**Table of lattice parameter a, formation energy and density for crystals of space group I-4m2 that contain platinum**

For 8 crystals of space group I-4m2 that contain platinum, we worked out the lattice parameter a, formation energy and density. The method was MACE-MPA-0, and the program was MACE. The table shows the values. Unlike the other columns, the mean atomic mass is not calculated. It is taken from the formula.

```
crystal    a (Å)  mean atomic mass (u)  formation energy (eV/atom)  density (g/cm³)
Pd3Pt3Sb2  4.060                143.50                       −0.31           13.996
LaFePtSn2  4.481                125.45                       −0.47            9.233
LaGa2FePt  4.284                105.86                       −0.60            9.189
NiPtSi     3.913                 93.95                       −0.61           11.052
BaCoPtAs2  4.148                108.24                       −0.62            8.361
LaFePtGe2  4.202                107.02                       −0.69            9.478
SmGa3Pt    4.154                110.92                       −0.74            9.818
HfCoPtSi2  3.803                 97.73                       −0.79           11.152
```

The largest lattice parameter a belongs to LaFePtSn2, with 4.481 Å. The smallest lattice parameter a belongs to HfCoPtSi2, with 3.803 Å. The density and the lattice parameter a tend to move in opposite directions. A crystal with a higher density usually has a smaller lattice parameter a. Compare LaFePtSn2 with BaCoPtAs2. The density is higher for LaFePtSn2 (9.233 g/cm³) than for BaCoPtAs2 (8.361 g/cm³). But the lattice parameter a of LaFePtSn2 (4.481 Å) is larger than that of BaCoPtAs2 (4.148 Å). Of the crystals in the table, 3 contain iron. On average, their lattice parameter a is 4.322 Å. For the remaining ones it is 4.016 Å.

These calculations do not show whether all of these crystals can be made. Some of them exist only on paper.